### Indium-doped crystals, distance to the site's neighbours and substitution energy

Here you find 14 indium-doped crystals, each with its distance to the site's neighbours and substitution energy. These numbers come from PBE calculations run in CP2K.

```
crystal   crystal structure                                                             defect  mean distance to neighbours (Å)  substitution energy (eV)
SiGe4Sn3               P3m1                                         In-doped, cell of 32 atoms                             2.68                    -0.143
BiSbTe3                   –                                  In-doped, sheet, cell of 20 atoms                             3.07                    -0.050
ZnHg2Te3                 C2                                         In-doped, cell of 24 atoms                             2.94                     0.143
KHgSb                 P-6m2                                         In-doped, cell of 24 atoms                             2.85                     0.452
SiGe5                    R3                                         In-doped, cell of 24 atoms                             2.62                     0.499
Ti2CuS4              spinel                                         In-doped, cell of 28 atoms                             2.45                     0.651
Ge                 P6_3/mmc                                         In-doped, cell of 36 atoms                             2.62                     0.652
SnO2                   Pa-3                                         In-doped, cell of 24 atoms                             2.20                     1.464
MgZnO2               P4/mmm  In-doped, +3% biaxial strain in the (001) plane, cell of 32 atoms                             2.24                     1.489
SiGe2C                P-4m2                                         In-doped, cell of 32 atoms                             2.52                     1.740
W3Si5Ge                  Cm                                         In-doped, cell of 27 atoms                             2.74                     2.172
Si3Ge3N8                 Pm                                         In-doped, cell of 28 atoms                             2.05                     3.071
YF3               ReO3 type                                         In-doped, cell of 32 atoms                             2.14                     6.649
KLaTi2O6               Amm2                                         In-doped, cell of 30 atoms                             2.17                     6.851
```

The distance to the site's neighbours and the substitution energy tend to move in opposite directions: where the distance to the site's neighbours is larger, the substitution energy is usually lower. In-doped W3Si5Ge and In-doped Ti2CuS4 go against this tendency. With a distance to the site's neighbours of 2.74 Å, In-doped W3Si5Ge is above In-doped Ti2CuS4 (2.45 Å), while the substitution energy of In-doped W3Si5Ge, 2.172 eV, is higher than that of In-doped Ti2CuS4, 0.651 eV. In-doped KLaTi2O6 has the highest substitution energy of all entries (6.851 eV), while In-doped SiGe4Sn3 has the lowest (-0.143 eV). Although In-doped SnO2 and In-doped KLaTi2O6 are close in distance to the site's neighbours, at 2.20 Å and 2.17 Å, their substitution energy is quite different (1.464 eV and 6.851 eV).

The defects are neutral, and their energies are given for atoms exchanged with the pure elements.